Listed here are 8 crystals that contain oxygen together with their volume per atom and density, each calculated with MACE-MPA-0+D3(BJ) in MACE 0.3.16.

```
crystal,structure,volume per atom (Å³),density (g/cm³)
HfO2,Pca2_1,11.06,10.530
ZrHfTiPb3O9,Pm,13.99,8.568
Bi2SI2O,P-4m2,27.14,7.341
BaSr2Ti3O9,P4/mmm,12.30,5.401
MgSc3HfIn3O12,C2,14.53,4.995
YScO3,C2/m,12.39,4.876
Be3CdO4,Amm2,9.55,4.421
Ca2Nb2O7,Fd-3m,13.29,4.295
```

Bi2SI2O shows the largest volume per atom, 27.14 Å³, whereas Be3CdO4 shows the smallest, 9.55 Å³. Within this set, the volume per atom shows no evident dependence on the density. Density is the ratio of the mean atomic mass to the volume per atom. When these are given in u and Å³, the ratio times 1.6605 is the density in g/cm³.